Listed below are 18 crystals of three elements together with their density and volume per atom. These values were obtained from calculations with PET-OMAD-S performed in UPET 0.3.1. The column for the mean atomic mass was determined by the formula of each compound, not by the calculations.

| crystal | structure | mean atomic mass (u) | density (g/cm³) | volume per atom (Å³) |
|---|---|---|---|---|
| Al2AsP | F-43m | 40 | 3.068 | 21.63 |
| CaMgF4 | P4/mmm | 23 | 3.340 | 11.63 |
| AlCuS2 | R-3m | 39 | 3.526 | 18.20 |
| Si5GeN8 | Cc | 23 | 3.564 | 10.82 |
| MoSi7C8 | R3m | 24 | 3.797 | 10.62 |
| NaCuBr2 | R-3m | 62 | 4.726 | 21.64 |
| RbCdF3 | cubic perovskite | 51 | 4.911 | 17.24 |
| Zn3HgS4 | P-4m2 | 66 | 5.291 | 20.59 |
| Zn2BeTe3 | Imm2 | 87 | 5.580 | 25.92 |
| GeSn2Se4 | C2/m | 89 | 5.894 | 25.19 |
| Ga3InN4 | Pm | 48 | 6.382 | 12.36 |
| Sn2TeSe | P4/mmm | 111 | 6.391 | 28.84 |
| GaInO3 | Cm | 47 | 6.442 | 11.99 |
| AlIn5N6 | R3 | 57 | 6.519 | 14.54 |
| Zr3MoN4 | Cmmm | 53 | 7.842 | 11.27 |
| CdPbSe2 | Cm | 119 | 7.868 | 25.20 |
| TiNbMo2 | F-43m | 83 | 8.759 | 15.77 |
| IrSbS | P2_13 | 115 | 10.509 | 18.23 |

- The largest volume per atom in the table was found for Sn2TeSe (28.84 Å³), the smallest for MoSi7C8 (10.62 Å³).
- The mean atomic mass and the volume per atom tended to rise together: where the mean atomic mass was higher, the volume per atom was usually larger as well.
- This did not hold for AlIn5N6 and Al2AsP. The mean atomic mass of AlIn5N6, 57 u, exceeded that of Al2AsP, 40 u, but the volume per atom of AlIn5N6 was smaller, at 14.54 Å³ against 21.63 Å³.
- Another exception involved Zr3MoN4 and AlCuS2. Although Zr3MoN4 had the higher mean atomic mass, at 53 u against 39 u for AlCuS2, its volume per atom of 11.27 Å³ was smaller than the 18.20 Å³ found for AlCuS2.
- The 3 crystals that contain selenium had a mean volume per atom of 26.41 Å³, against 16.16 Å³ for the others.